### Films with (11-20) faces: computed band gap, ionisation energy and electron affinity

This memo covers 13 films with (11-20) faces. For each one the table gives band gap, ionisation energy and electron affinity, as calculated with vdW-DF-cx in SIESTA 5.4.2. Structural relaxation was done separately and earlier, with PBEsol.

| crystal | crystal structure | film | band gap (eV) | ionisation energy (eV) | electron affinity (eV) |
|---|---|---|---|---|---|
| AlAuTe2(11-20) | R3m | 4.5 Å | 1.991 | 5.33 | 3.34 |
| InN(11-20) | wurtzite | 5.3 Å | 0.435 | 5.14 | 4.71 |
| AlGa4P5(11-20) | R3m | 3.8 Å | 1.891 | 5.51 | 3.62 |
| GaInSbAs(11-20) | P3m1 | 6.5 Å | 0.714 | 4.96 | 4.25 |
| AlInO3(11-20) | R3c | 7.7 Å | 1.784 | 6.63 | 4.85 |
| B2PN(11-20) | R3m | 7.2 Å | 0.166 | 5.06 | 4.89 |
| Ga2BiAs(11-20) | R3m | 8.5 Å | 0.614 | 4.32 | 3.71 |
| MgS2(11-20) | R-3m | 3.9 Å | 1.789 | 5.57 | 3.78 |
| LiAlS2(11-20) | R3m | 7.5 Å | 2.488 | 6.03 | 3.54 |
| SnPbSeS(11-20) | R3m | 4.2 Å | 1.343 | 4.63 | 3.28 |
| MgZn2CdS4(11-20) | R3m | 7.8 Å | 2.647 | 6.03 | 3.38 |
| LiNbO3(11-20) | R3c | 5.1 Å | 3.495 | 6.25 | 2.75 |
| InAgO2(11-20) | R-3m | 8.2 Å | 0.509 | 5.08 | 4.57 |

The largest band gap in the table belongs to LiNbO3(11-20), at 3.495 eV, and the smallest to B2PN(11-20), at 0.166 eV. Sorting by electron affinity mostly sorts by band gap in reverse: crystals with a larger electron affinity generally show a smaller band gap. AlGa4P5(11-20) goes against this: its electron affinity is larger than that of SnPbSeS(11-20) (3.62 eV against 3.28 eV), yet its band gap is larger (1.891 eV against 1.343 eV). Look at AlInO3(11-20) and B2PN(11-20): with electron affinity at 4.85 eV and 4.89 eV they are close, yet the band gap is 1.784 eV for one and 0.166 eV for the other.